**Table of mean nearest-neighbour distance, transverse speed of sound, density and maximum zone-centre phonon frequency without LO shift for crystals of space group Pm**

Here we compare 14 crystals of space group Pm. We calculate their mean nearest-neighbour distance, transverse speed of sound, density and maximum zone-centre phonon frequency without LO shift with PET-OMat-S, using UPET 0.3.1.

| crystal | mean nearest-neighbour distance (Å) | transverse speed of sound (km/s) | density (g/cm³) | max. phonon at Γ, no LO shift (cm⁻¹) |
|---|---|---|---|---|
| MnRhB2P2 | 2.09 | 3.809 | 5.995 | 647.88 |
| Sc2Ga3InN6 | 2.16 | 3.559 | 6.295 | 617.39 |
| ZrNb2PdSi4 | 2.51 | 2.874 | 6.374 | 420.08 |
| HfTi2Ni2Si3 | 2.39 | 2.697 | 6.729 | 468.88 |
| CoNi2Si2Ge | 2.35 | 2.951 | 7.008 | 394.71 |
| Fe2CoNiB4 | 1.96 | 4.272 | 7.173 | 756.28 |
| Nb3IrSi4 | 2.53 | 2.668 | 7.967 | 407.11 |
| VPd2PtSi4 | 2.47 | 2.667 | 8.019 | 386.84 |
| In3Ni3Sn2 | 2.64 | 1.542 | 8.084 | 214.02 |
| Ni3Ag3Mo2 | 2.54 | 1.848 | 9.839 | 232.11 |
| Co2Pt2SiSn3 | 2.52 | 2.086 | 10.449 | 278.20 |
| TaNbN2 | 2.09 | 3.965 | 10.723 | 662.36 |
| ZrPt7Si5Ge3 | 2.50 | 1.869 | 11.449 | 376.27 |
| Pd3Pt2IrSi3 | 2.43 | 2.060 | 12.399 | 385.53 |

Crystals with a higher transverse speed of sound mostly have a higher maximum zone-centre phonon frequency without LO shift as well. Compare CoNi2Si2Ge and HfTi2Ni2Si3. The transverse speed of sound of CoNi2Si2Ge is higher, 2.951 km/s against 2.697 km/s, but its maximum zone-centre phonon frequency without LO shift is lower: 394.71 cm⁻¹ against 468.88 cm⁻¹.